Crystals of space group P4_2/n, calculated net spin moment per atom, lattice parameter a and formation energy

The table lists 10 crystals of space group P4_2/n with their net spin moment per atom, lattice parameter a and formation energy, calculated with PBE+U in VASP. The mean atomic mass requires no calculation beyond the formula.

```
crystal,net moment per atom (μB),a (Å),formation energy (eV/atom),mean atomic mass (u)
GdIr4B4,0.8,7.66,-0.55,107.71
EuIr4B4,0.8,7.72,-0.47,107.12
EuOs4B4,0.7,7.63,-0.26,106.24
EuRe4B4,0.8,7.49,-0.24,104.45
EuAg4C4,0.8,8.59,0.59,70.16
EuPd4B4,0.8,7.79,-0.22,68.99
GdFe4C4,0.5,7.01,0.05,47.63
GdFe4B4,0.7,6.98,-0.46,47.10
EuFe4B4,0.6,7.05,-0.32,46.51
EuMn4B4,0.2,7.16,-0.29,46.11
```

The lattice parameter a of EuAg4C4, 8.59 Å, is the largest lattice parameter a in the table. At the other end stands GdFe4B4 with 6.98 Å. The lattice parameter a and the net spin moment per atom tend to increase together. Against the tendency, the net spin moment per atom of EuMn4B4 is smaller than that of GdFe4B4 (0.2 μB against 0.7 μB), although EuMn4B4 has the larger lattice parameter a (7.16 Å against 6.98 Å). Mean lattice parameter a: 7.01 Å for the 3 crystals that contain iron, 7.72 Å for all others.